Calculations with LDA, run in GPAW with local orbitals, provide the band gaps of the 9 crystals that contain germanium listed below. The crystal structures used in these calculations had previously been relaxed with rVV10. The mean atomic mass is obtained from the formula, not from the computational results.

```
crystal              mean atomic mass (u)  band gap (eV)
Ga2Ge2Te5 (P-3m1)                     103            0.0
Ga2GeBi2Te7 (P-3m1)                   127            0.0
In2GeBi2Te7 (P-3m1)                   134            0.0
GeBi2Sb2Te7 (P-3m1)                   136            0.3
ScGe2SbTe5 (P3m1)                     106            0.4
ScGe2SbS5 (P3m1)                       52            0.8
Ge4Se3S (Pm)                           70            0.9
GeS (Pnma)                             52            1.2
Ge4NClF4 (Cm)                          42            2.5
```

A mean band gap of 0.1 eV is found for the 5 entries that contain tellurium, against 1.4 eV for the rest of the table. As a rule, those crystals whose mean atomic mass is higher have a band gap that is smaller. Not every pair follows the trend. GeBi2Sb2Te7, whose mean atomic mass is higher than that of Ga2Ge2Te5 (136 u versus 103 u), has a band gap of 0.3 eV, which is larger than the 0.0 eV found for Ga2Ge2Te5.